Values of maximum atomic spin moment, gap between filled and empty levels and defect formation energy for 17 chlorine vacancies follow. They were calculated with PBEsol in Quantum ESPRESSO 7.5.

```
crystal,crystal structure,defect,max. spin moment of an atom (μB),gap between filled and empty levels (eV),defect formation energy (eV)
Sr2NCl,R-3m,"Cl vacancy, +1% biaxial strain in the (0001) plane, cell of 27 atoms",0.0,0.40,4.493
Li3ClO,Pm-3m,"Cl vacancy, cell of 39 atoms",0.0,0.34,4.458
BaHCl,P4/nmm,"Cl vacancy, cell of 23 atoms",0.0,0.51,4.386
LiCl,Immm,"Cl vacancy, +1.6% biaxial strain in the (110) plane, cell of 31 atoms",0.0,0.99,4.640
CsKCl2,Cmcm,"Cl vacancy (7-fold site), cell of 31 atoms",0.0,0.03,4.272
Sr3AsCl3,Pm-3m,"Cl vacancy, cell of 27 atoms",0.0,0.40,4.550
SrCl2,fluorite,"Cl vacancy, cell of 23 atoms",0.0,0.49,0.624
BaCl2,Pnma,"Cl vacancy (12-fold site), cell of 23 atoms",0.0,0.53,4.293
CaCl2,fluorite,"Cl vacancy, cell of 23 atoms",0.0,0.47,4.335
CaH2CClO3,C2/m,"Cl vacancy, cell of 31 atoms",0.1,0.00,3.700
Sc2BiClO4,P4/mmm,"Cl vacancy, cell of 31 atoms",0.1,0.36,4.385
Rb2PtCl6,Fm-3m,"Cl vacancy, cell of 35 atoms",0.4,0.57,1.789
K2PdCl4,P4/mmm,"Cl vacancy, cell of 27 atoms",0.5,0.43,2.501
CrClO,–,"Cl vacancy, sheet, cell of 23 atoms",2.6,0.61,2.758
CrH12IN4Cl2,C2/m,"Cl vacancy, cell of 39 atoms",2.9,0.87,2.925
Na2MnCl4,Pbam,"Cl vacancy (5-fold site), cell of 27 atoms",4.1,0.00,3.844
NaMnCl3,R-3,"Cl vacancy, cell of 29 atoms",4.2,0.00,3.694
```

Here the maximum atomic spin moment says little about the gap between filled and empty levels. Defect energies are for neutral defects, with atoms exchanged with the pure elements.